### The elastic constant C12 and formation energy of crystals with the rock-salt structure

What follows is a table of 14 crystals with the rock-salt structure, each given with its elastic constant C12 and formation energy. None of these figures was measured: they come from calculations with MACE-MPA-0, carried out in MACE.

```
crystal  C12 (GPa)  formation energy (eV/atom)
GaP          34.93                     -0.0777
GeS          28.44                     -0.2024
AlAs         46.65                     -0.2163
SnS          28.10                     -0.4033
PbS          18.52                     -0.5434
NbP          19.58                     -0.5938
TiC         109.58                     -0.8786
ScSb         23.43                     -0.9391
HfC         146.48                     -1.0306
TiP          16.22                     -1.1417
CdO          94.88                     -1.1560
ZrN         133.61                     -1.7436
EuS          15.19                     -2.1677
LaS          28.07                     -2.1797
```

The highest formation energy in the table belongs to GaP (-0.0777 eV/atom), the lowest to LaS (-2.1797 eV/atom). No consistent connection between formation energy and elastic constant C12 can be read from these values. Replacing one element by its heavier neighbours in the same group lowers the formation energy each time: GeS -0.2024 eV/atom, SnS -0.4033 eV/atom, PbS -0.5434 eV/atom.